Calculated values of substitution energy and change in volume per atom are given for 7 point defects in crystals that contain yttrium. All calculations were carried out in the unnamed code at the r2SCAN+SOC level.

| crystal | crystal structure | defect | substitution energy (eV) | change in volume (%) |
|---|---|---|---|---|
| YC2 | I4/mmm | Ge-doped, cell of 24 atoms | 2.3 | 3.4 |
| YP5 | P2_1/m | Sr-doped, cell of 36 atoms | 1.3 | 1.4 |
| YB4 | P4/mbm | Sc-doped, cell of 40 atoms | 0.7 | -0.9 |
| Y5Si3 | P6_3/mcm | La-doped, cell of 32 atoms | 0.5 | 1.2 |
| YAl2 | cubic Laves | Lu-doped, cell of 24 atoms | 0.2 | -0.7 |
| YSi2 | I4_1/amd | Ga-doped, cell of 54 atoms | -0.4 | 0.2 |
| BaY2O4 | spinel | Ca-doped, cell of 56 atoms | -0.5 | -1.3 |

Among the listed crystals, the change in volume per atom of Ge-doped YC2 is largest and that of Ca-doped BaY2O4 is smallest, with 3.4 % and -1.3 % respectively. In general, a larger change in volume per atom goes with a higher substitution energy in this table, although the relation does not hold for every pair. Against this tendency, the substitution energy of Ga-doped YSi2 (-0.4 eV) is lower than that of Sc-doped YB4 (0.7 eV), even though the change in volume per atom of Ga-doped YSi2 (0.2 %) is larger than that of Sc-doped YB4 (-0.9 %).